**Survey of elastic constant C33, Poisson's ratio, Young's modulus and Debye temperature across crystals that contain copper**

Calculations with PET-OMat-S in UPET 0.3.1 provided the elastic constant C33, Poisson's ratio, Young's modulus and Debye temperature of 14 crystals that contain copper, which are presented in the following table.

| crystal | C33 (GPa) | Poisson's ratio | Young's modulus (GPa) | elastic Debye temperature (K) |
|---|---|---|---|---|
| Co5CuPt2 (P3m1) | 315.4 | 0.3032 | 221.53 | 374.8 |
| NbAlNiCu (P4mm) | 199.9 | 0.3144 | 176.91 | 421.2 |
| CoNiCu2 (I-4m2) | 225.6 | 0.3299 | 176.03 | 403.5 |
| Co2Cu2N (P4/mmm) | 286.6 | 0.3334 | 170.90 | 429.2 |
| Ti2AlCu (P4mm) | 151.0 | 0.2941 | 142.37 | 441.8 |
| MnGa2Cu (P4/mmm) | 144.4 | 0.3172 | 122.08 | 338.5 |
| Al2CuAg (R3m) | 202.1 | 0.3081 | 116.80 | 363.1 |
| Mn2Cu2AsP (P4mm) | 201.4 | 0.3224 | 104.88 | 330.9 |
| Al2CuAg2 (R3m) | 181.6 | 0.3392 | 93.06 | 297.2 |
| Al4CuRu (R-3m) | 163.4 | 0.3657 | 84.50 | 343.2 |
| ScZn2CuSe4 (I-42m) | 75.3 | 0.3577 | 48.36 | 224.1 |
| CdCuO2 (P3m1) | 156.5 | 0.4274 | 43.72 | 221.7 |
| MnCuTe2 (P-3m1) | 68.7 | 0.4022 | 33.40 | 156.2 |
| CuAgBr2 (R3m) | 60.5 | 0.4047 | 19.32 | 130.5 |

Crystals with a higher Young's modulus tend to have a lower Poisson's ratio, although the trend is not without exceptions. One departure from the trend concerns CoNiCu2 and Al2CuAg. With 176.03 GPa against 116.80 GPa, CoNiCu2 has the higher Young's modulus, but its Poisson's ratio (0.3299) is higher than that of Al2CuAg (0.3081). NbAlNiCu and Ti2AlCu likewise do not follow the tendency. NbAlNiCu shows the higher Young's modulus, 176.91 GPa compared with 142.37 GPa for Ti2AlCu, but its Poisson's ratio, 0.3144, is higher than the 0.2941 of Ti2AlCu.